Calculations with r2SCAN (shifted to the HSE06 gap) in VASP 6.6.1 gave reflectance at 589 nm and refractive index at 193 nm for 17 crystals that contain aluminium. The results are listed below.

```
crystal             reflectance at 589 nm (%)  refractive index at 193 nm
TaAlSn2O6 (Fm-3m)                        20.9                        2.49
AlCuS2 (R3m)                             20.1                        2.83
AlCuS2 (I-42d)                           17.7                        2.23
Al7InN8 (P-3m1)                          14.6                        2.88
Al6As5N (P31m)                           26.4                        1.92
AlGa4In3P8 (Pm)                          27.7                        2.00
Al4C3 (R-3m)                             21.4                        2.92
TaAlPb2O6 (P4/mmm)                       17.6                        2.46
AlGa7C6 (Pm)                             27.7                        2.56
Al6AsN5 (P31m)                           15.9                        2.50
Al3GaC3 (Pm)                             22.8                        2.76
Al2AsN (Cm)                              23.8                        2.25
AlCuS2 (Pmn2_1)                          20.8                        2.58
AlCuS2 (P1)                              19.5                        2.63
LaScAl2O6 (P-3m1)                        10.0                        2.50
AlN (wurtzite)                           11.3                        2.49
TaNbAl2O8 (P2)                           12.8                        2.77
```

The refractive index at 193 nm is highest for Al4C3 (2.92) and lowest for Al6As5N (1.92). The reflectance at 589 nm varies without clear relation to the refractive index at 193 nm.

TaAlSn2O6 and LaScAl2O6 have nearly the same refractive index at 193 nm, 2.49 and 2.50. Their reflectance at 589 nm differs clearly: 20.9 % against 10.0 %. The mean refractive index at 193 nm is 2.22 for the 3 crystals that contain arsenic. It is 2.58 for the rest.